# Computed outward shift of the neighbours and maximum shift of a host atom of point defects in crystals that contain silicon

This entry collects outward shift of the neighbours and maximum shift of a host atom of 8 point defects in crystals that contain silicon, each obtained with PBEsol in GPAW 26.7.0.

\begin{tabular}{lrrrr}
\hline
crystal & crystal structure & defect & mean outward shift of neighbours (Å) & max. shift of a host atom (Å) \\
\hline
Si9Ge & Imm2 & Si vacancy (site 3 of 5), cell of 29 atoms & -0.5 & 1.1 \\
Si7Ge & P-43m & Si vacancy (next to 1 Ge and 3 Si), cell of 31 atoms & -0.2 & 0.4 \\
Si3Ge & Amm2 & Si vacancy (next to 4 Si), +0.75\% biaxial strain in the (11-20) plane, cell of 31 atoms & 0.0 & 0.3 \\
WSiC2 & P3m1 & C vacancy (next to 4 W), cell of 31 atoms & -0.3 & 0.3 \\
SiGe2Sn3N8 & C2/m & Si-on-Sn antisite (6-fold site), cell of 28 atoms & -0.2 & 0.2 \\
Si3GeO8 & Cmmm & Ge-on-Si antisite (site 1 of 2), cell of 24 atoms & 0.1 & 0.1 \\
SiSnC2 & P3m1 & Sn vacancy (site 2 of 2), cell of 31 atoms & 0.1 & 0.1 \\
FeSiAs & half-Heusler & As-on-Si antisite, cell of 24 atoms & 0.0 & 0.1 \\
\hline
\end{tabular}

The maximum shift of a host atom tends to run against the outward shift of the neighbours: a larger outward shift of the neighbours usually comes with a smaller maximum shift of a host atom. The tendency does not hold for the Si vacancy in Si7Ge and the C vacancy in WSiC2. With a larger outward shift of the neighbours (-0.2 Å against -0.3 Å), the Si vacancy in Si7Ge still has a larger maximum shift of a host atom (0.4 Å against 0.3 Å).